**Computed lattice parameter c and volume per atom for a set of crystals of space group Pmma**

What follows is a table of lattice parameter c and volume per atom for 9 crystals of space group Pmma, computed with CP2K 2026.2 at the optB88-vdW level. Unlike the other columns, the mean atomic mass is not calculated in these runs. It is derived from the formula alone.

```
crystal,c (Å),volume per atom (Å³),mean atomic mass (u)
SiC,4.987,10.896,20.05
SiGe,5.611,22.093,50.36
NbWS4,5.694,19.157,67.50
WMoS4,5.547,18.491,68.01
SiSn,6.140,28.013,73.40
TiPd,4.888,15.678,77.14
Pd2SiGe,5.146,15.833,78.39
WMoSe4,5.801,21.576,99.28
Pt2SiGe,5.073,16.023,122.72
```

In general, the lattice parameter c follows the volume per atom: where the volume per atom is larger, the lattice parameter c is usually larger too. One departure from this trend is SiGe: its volume per atom of 22.093 Å³ is larger than that of NbWS4 (19.157 Å³), yet its lattice parameter c, 5.611 Å, is smaller than the 5.694 Å of NbWS4. The 3 crystals that contain tungsten have a mean lattice parameter c of 5.681 Å, compared with 5.308 Å for the rest.